For 13 crystals with the bcc structure I calculated density and lattice parameter a with HSE06. The runs were done in VASP 6.6.1, and the results are in the table.

| crystal | density (g/cm³) | a (Å) |
|---|---|---|
| Pt | 21.1 | 3.13 |
| W | 19.5 | 3.15 |
| Au | 18.5 | 3.28 |
| Ta | 16.4 | 3.32 |
| Hf | 13.6 | 3.52 |
| Bi | 11.5 | 3.92 |
| Pb | 10.7 | 4.01 |
| Ni | 8.9 | 2.80 |
| Nb | 8.9 | 3.26 |
| Sb | 7.9 | 3.71 |
| V | 6.3 | 2.99 |
| Ti | 4.6 | 3.26 |
| Al | 2.7 | 3.23 |

There is no discernible trend of lattice parameter a with density among these entries. Of all entries, Pb has the largest lattice parameter a, at 4.01 Å. Ni has the smallest, at 2.80 Å.